# Table of formation energy, net spin moment per atom and volume per atom for crystals that contain cobalt

Listed are 8 crystals that contain cobalt with their formation energy, net spin moment per atom and volume per atom, as calculated by PBE+U in VASP. The mean atomic mass follows directly from the formula of each crystal and is not a calculated result.

```
crystal,formation energy (eV/atom),net moment per atom (μB),volume per atom (Å³),mean atomic mass (u)
Rb2Nb4Co2O13 (C2/m),-2.632,0.286,14.80,41
K2LiCo3F12 (C2/m),-2.562,0.222,14.81,27
SrTi2Co2O8 (R-3),-2.560,0.000,12.43,33
Na2Co5Si4O14 (P-1),-2.328,0.120,12.16,27
V4Co3AgO12 (C2/m),-1.873,0.100,10.28,34
Li3CoNi4O8 (C2/m),-1.508,0.375,8.74,28
VCoHgO4 (Cmcm),-1.501,0.571,13.02,53
LiCo2BiO4 (P4/nmm),-1.495,0.000,13.45,50
```

For the crystals listed, the net spin moment per atom shows no clear dependence on the mean atomic mass.